Using VASP with PBEsol, we obtained the formation energy, volume per atom, density and density of states near the Fermi level of 9 crystals of space group R-3c, listed in the table below.

| crystal | formation energy (eV/atom) | volume per atom (Å³) | density (g/cm³) | DOS within 0.2 eV of the Fermi level (states/eV per atom) |
|---|---|---|---|---|
| LiOsO3 | -1.4016 | 9.8 | 8.3 | 0.5 |
| Ag2F3 | -0.9949 | 15.0 | 6.1 | 1.1 |
| InFeO3 | -1.3546 | 10.2 | 7.1 | 0.6 |
| Li2Br3 | -1.1992 | 22.2 | 3.8 | 1.0 |
| Na2F3 | -2.0173 | 14.0 | 2.4 | 1.8 |
| NiSbO3 | -0.9683 | 10.5 | 7.2 | 0.5 |
| Au2I3 | -0.0769 | 30.1 | 8.6 | 0.8 |
| Ag2I3 | -0.2974 | 30.4 | 6.5 | 1.0 |
| YFeO3 | -2.4661 | 10.4 | 6.1 | 0.7 |

The formation energy is highest for Au2I3 at -0.0769 eV/atom and lowest for YFeO3 at -2.4661 eV/atom. Crystals with a higher formation energy mostly have a larger volume per atom as well. Compare LiOsO3 and YFeO3: the formation energy is -1.4016 eV/atom for LiOsO3 and -2.4661 eV/atom for YFeO3, while the volume per atom is 9.8 Å³ and 10.4 Å³. Against the tendency, the volume per atom of LiOsO3 is smaller. The comparison of InFeO3 with Na2F3 gives one more exception. With -1.3546 eV/atom, the formation energy of InFeO3 is higher than the -2.0173 eV/atom of Na2F3, but the volume per atom of InFeO3 is smaller, 10.2 Å³ against 14.0 Å³.